The workflow computed density and Young's modulus for 14 crystals that contain platinum. It used PBE as the method and the unnamed code as the program. The results are collected in the following table. Densities from PBE are usually slightly too low. This is because PBE usually gives slightly larger volumes than measured.

| crystal | density (g/cm³) | Young's modulus (GPa) |
|---|---|---|
| PtSi (zinc blende) | 9.26 | 9 |
| PtTe2 (Pa-3) | 10.00 | 81 |
| Ni3PtGe4 (Pm) | 9.44 | 157 |
| PtRu5 (P-6m2) | 13.75 | 395 |
| Pt3Ru5 (Pmm2) | 15.64 | 309 |
| Zn4Ni2PdPt (Pmmm) | 10.58 | 157 |
| ZrPtS4 (Imma) | 5.25 | 53 |
| TiPtSi2 (Pmc2_1) | 8.29 | 104 |
| PtSi (wurtzite) | 9.42 | 28 |
| ZnPtF6 (R-3) | 5.83 | 56 |
| NiPtRh2Pb8 (P422) | 12.67 | 68 |
| Al2Cu2Pt (C2/m) | 9.12 | 114 |
| Cu6PtAs (Fm-3m) | 10.31 | 117 |
| Pt4SiGe (Cmmm) | 14.84 | 165 |

The highest Young's modulus in the table is that of PtRu5, 395 GPa. The lowest is that of PtSi (zinc blende), 9 GPa. Crystals with a higher density mostly have a higher Young's modulus as well. Compare NiPtRh2Pb8 with Ni3PtGe4. The density is 12.67 g/cm³ for NiPtRh2Pb8 and 9.44 g/cm³ for Ni3PtGe4, so it is higher for NiPtRh2Pb8. The Young's modulus is 68 GPa for NiPtRh2Pb8 and 157 GPa for Ni3PtGe4, which is lower for NiPtRh2Pb8. A further exception concerns PtSi (zinc blende) and ZnPtF6. Of the two, PtSi (zinc blende) has the higher density: 9.26 g/cm³ compared with 5.83 g/cm³. Yet the Young's modulus of PtSi (zinc blende) is lower than that of ZnPtF6: 9 GPa compared with 56 GPa.